# Crystals that contain arsenic: basal-plane phonon-limited electron mobility at 300 K, effective electron mass and c-axis phonon-limited hole mobility at 300 K

Values of basal-plane phonon-limited electron mobility at 300 K, effective electron mass and c-axis phonon-limited hole mobility at 300 K for 6 crystals that contain arsenic. They were calculated in VASP with r2SCAN. Mobilities combine HSE06 bands (VASP) with GGA electron–phonon couplings (Quantum ESPRESSO).

| crystal | structure | basal-plane phonon-limited electron mobility at 300 K (cm²/(V s)) | electron mass (mₑ) | c-axis phonon-limited hole mobility at 300 K (cm²/(V s)) |
|---|---|---|---|---|
| AlGa2InAs4 | P-4m2 | 6121.5 | 0.06 | 270.0 |
| Al2GaAs2P | I-4m2 | 346.6 | 0.34 | 211.7 |
| SrCa2As2 | P-3m1 | 32.5 | 0.71 | 39.8 |
| Ga2AsP | R3m | 1802.7 | 0.13 | 171.4 |
| Al2BAs3 | P3m1 | 2003.1 | 0.12 | 145.2 |
| AlIn2AsP2 | I-4m2 | 2768.1 | 0.11 | 231.3 |

The largest effective electron mass is that of SrCa2As2, at 0.71 mₑ. The smallest effective electron mass is that of AlGa2InAs4, at 0.06 mₑ. The order by basal-plane phonon-limited electron mobility at 300 K is the exact reverse of the order by effective electron mass.